## Crystals of space group P6/mmm: elastic constant C13 and formation energy

For 12 crystals of space group P6/mmm I calculated the elastic constant C13 and formation energy with PBEsol, using the unnamed plane-wave code, and collected the results below.

```
crystal    C13 (GPa)  formation energy (eV/atom)
In2Ni3Au          69                      -0.037
Ni3CuSn2          79                      -0.047
IrSn              92                      -0.162
GaIr3Ge2         133                      -0.196
ThZn2             70                      -0.259
GaCo3Ge2          98                      -0.308
ThLaRu6B4        156                      -0.469
GaRh3Ge2         111                      -0.481
ThLaIr6B4        219                      -0.682
HfNbB4           156                      -0.937
ZrNbB4           155                      -0.943
TiB2             112                      -1.130
```

On the whole, formation energy goes down as elastic constant C13 goes up: where the elastic constant C13 is higher, the formation energy tends to be lower. Compare ThLaRu6B4 and TiB2: ThLaRu6B4 has an elastic constant C13 of 156 GPa and TiB2 one of 112 GPa, so ThLaRu6B4 has the higher elastic constant C13. Its formation energy is higher, though: -0.469 eV/atom for ThLaRu6B4, -1.130 eV/atom for TiB2. A further exception: IrSn has a higher elastic constant C13 than ThZn2 (92 GPa and 70 GPa), and still its formation energy of -0.162 eV/atom is higher than the -0.259 eV/atom of ThZn2. Splitting the table: 5 crystals contain boron, and their mean elastic constant C13 is 160 GPa, against 93 GPa for the remaining ones. GaRh3Ge2 and TiB2 are close in elastic constant C13, 111 GPa against 112 GPa. In formation energy they sit well apart, -0.481 eV/atom against -1.130 eV/atom. Going down the group in GaCo3Ge2 98 GPa, GaRh3Ge2 111 GPa, GaIr3Ge2 133 GPa, the elastic constant C13 rises at each step.